For 9 crystals of space group I-4, the band gaps were calculated with revPBE, using GPAW. The results are given in the table below. The crystal structures had been relaxed with PBE before these calculations were run. The mean atomic mass is taken from the formula of each crystal and was not calculated.

| crystal | mean atomic mass (u) | band gap (eV) |
|---|---|---|
| TaOsSb2O8 | 61.89 | 0.0 |
| TaOsBi2O8 | 76.43 | 0.0 |
| MgZnCd2Te4 | 103.11 | 1.2 |
| MgZnCd2Se4 | 78.80 | 1.2 |
| GaPSe4 | 69.43 | 1.5 |
| MgZnCd2S4 | 55.34 | 1.9 |
| Mg2SiSnN4 | 31.43 | 2.1 |
| CaHfTiPbO6 | 56.96 | 2.6 |
| BeSO4 | 17.51 | 7.1 |

The mean atomic mass and the band gap mostly move in opposite directions. A crystal with a higher mean atomic mass usually has a smaller band gap. Comparing MgZnCd2Te4 with TaOsSb2O8 shows an exception. The mean atomic mass of MgZnCd2Te4 is higher (103.11 u against 61.89 u), while its band gap is larger (1.2 eV against 0.0 eV).